For 19 crystals that contain titanium, the maximum zone-centre phonon frequency without LO shift, Young's modulus, mean nearest-neighbour distance and elastic constant C44 were calculated with PBEsol using the unnamed code, and the results are given below.

```
crystal	structure	max. phonon at Γ, no LO shift (cm⁻¹)	Young's modulus (GPa)	mean nearest-neighbour distance (Å)	C44 (GPa)
MgTiN2	P3m1	689	93.2	2.0172	1.8
TiTa2NbGe4	I-4m2	278	159.2	2.5768	25.6
Ti5AlSb2	I4/mcm	453	175.6	2.6894	53.1
TiNbAlMo	F-43m	331	137.6	2.7496	68.8
TiTa2N	P4/nmm	656	196.7	2.2092	69.0
TiCoN2	P3m1	638	265.7	1.8969	73.4
TiCu4Pt	F-43m	393	206.0	2.5001	75.0
TiCuMo	P4/nmm	285	223.4	2.6090	77.8
TiAlCoRh	P4mm	400	196.7	2.5337	89.3
TiTaAl5W	P4/mmm	335	166.1	2.7538	94.5
Ti2Al2Cu2PdPt	P-4m2	319	125.8	2.6287	97.2
Ti2TaWN2	P4mm	581	290.9	2.1461	99.8
Ba2TiRuO6	Fm-3m	731	266.2	2.1431	105.2
Ti5Ir3	P4/mmm	338	177.2	2.6673	116.6
ZrTi2VN4	P4/mmm	665	439.7	2.0507	139.0
Ti3NbN4	Pm-3m	583	503.6	2.1282	156.5
Ti3NbCN3	P4mm	674	484.8	2.0992	163.5
HfTi2CN2	I4mm	664	473.9	2.1025	168.6
TiTa2VC4	P4/mmm	686	558.7	2.1668	191.2
```

Most crystals with a larger mean nearest-neighbour distance show a lower maximum zone-centre phonon frequency without LO shift, although the pattern is not strict. Ba2TiRuO6 has a larger mean nearest-neighbour distance than TiCoN2 (2.1431 Å against 1.8969 Å), yet its maximum zone-centre phonon frequency without LO shift is higher: 731 cm⁻¹ against 638 cm⁻¹. The highest maximum zone-centre phonon frequency without LO shift in the table belongs to Ba2TiRuO6 (731 cm⁻¹), the lowest to TiTa2NbGe4 (278 cm⁻¹). For the 8 crystals that contain nitrogen, the mean maximum zone-centre phonon frequency without LO shift comes to 644 cm⁻¹. The remaining crystals average 414 cm⁻¹. It is not clear from calculations of this kind whether all of these crystals can be made. Some are known only on paper.